We calculate the volume per atom and density of 10 crystals of space group Pnma with SevenNet-l3i5, using SevenNet 0.13.0, and collect the values in the table below. The mean atomic mass column derives from the formula of each crystal, not from the calculations.

```
crystal,volume per atom (Å³),density (g/cm³),mean atomic mass (u)
TiIrSi,14.691,10.10,89.4
LaLuO3,14.719,8.17,72.4
BaCO3,17.539,3.74,39.5
CaCO3,12.904,2.58,20.0
CaTiO3,11.455,3.94,27.2
MgCO3,9.969,2.81,16.9
LaCrO3,12.303,6.45,47.8
ScBiO3,13.351,7.51,60.4
SrCO3,14.936,3.28,29.5
MnO2,10.595,4.54,29.0
```

CaCO3 marks the lower end of the density values with 2.58 g/cm³, and TiIrSi the upper end with 10.10 g/cm³. In general, the mean atomic mass rises with the density, although not in every case.

The tendency does not hold between CaTiO3 and SrCO3: the density is 3.94 g/cm³ for CaTiO3 and 3.28 g/cm³ for SrCO3, but the mean atomic mass is 27.2 u for CaTiO3 and 29.5 u for SrCO3, so CaTiO3 has the lower mean atomic mass. The heavier atoms of SrCO3 would on their own raise the density, but the volume per atom of SrCO3, 14.936 Å³, exceeds that of CaTiO3, 11.455 Å³, by enough to make SrCO3 the less dense crystal. In the series MgCO3 2.81 g/cm³, CaCO3 2.58 g/cm³, SrCO3 3.28 g/cm³, BaCO3 3.74 g/cm³, one element moves down its group, and the density rises at some steps and falls at others. The 4 crystals that contain carbon have a mean density of 3.10 g/cm³, the others a mean of 6.79 g/cm³.